**Calculated density and mean nearest-neighbour distance for crystals of three elements**

I ran PBEsol calculations in CP2K for 21 crystals of three elements, and the table gives the resulting density and mean nearest-neighbour distance. The mean atomic mass did not need a calculation and simply followed from the chemical formula.

```
crystal,density (g/cm³),mean atomic mass (u),mean nearest-neighbour distance (Å)
GaBO3 (R-3c),4.877,25.71,1.512
W3MoO12 (Pmmm),6.402,52.47,1.893
HfTiO4 (C2/m),6.406,48.39,1.946
TiRuO4 (Cmmm),5.614,35.49,1.957
NbBiO4 (Pnna),7.211,60.98,1.961
AlBP2 (C2/m),2.847,24.93,1.999
Mg3ZnO4 (R-3m),4.350,25.29,2.124
ZrHf2O6 (Immm),9.482,60.47,2.169
CoSbS (Pmn2_1),6.971,70.92,2.329
GaCuSe2 (I-42d),5.493,72.80,2.415
MgCo6Ge6 (P6/mmm),8.010,62.59,2.437
SrAg2S2 (I4_1/amd),5.235,73.50,2.495
CdHg3S4 (R3m),6.794,105.30,2.555
In5AsP4 (R3m),4.871,77.29,2.566
SiSn2Pb (R3m),5.844,118.18,2.712
BaCd2P2 (P-3m1),5.628,84.82,2.765
Y5AlAs6 (P-6m2),4.438,76.75,2.775
AgAuSn2 (P3m1),9.641,135.56,2.823
HgZnTe2 (P4/mmm),8.464,130.29,2.939
NaLi2Sb (Heusler),3.287,39.66,2.964
La2BiSb (P4/mmm),7.199,152.14,3.274
```

Crystals with a larger mean nearest-neighbour distance mostly had a higher mean atomic mass as well. This did not hold for NaLi2Sb compared with SrAg2S2. With a larger mean nearest-neighbour distance of 2.964 Å against 2.495 Å, NaLi2Sb still had a lower mean atomic mass, 39.66 u against 73.50 u. HgZnTe2 and NaLi2Sb had nearly the same mean nearest-neighbour distance (2.939 Å and 2.964 Å) but clearly different mean atomic mass: 130.29 u against 39.66 u.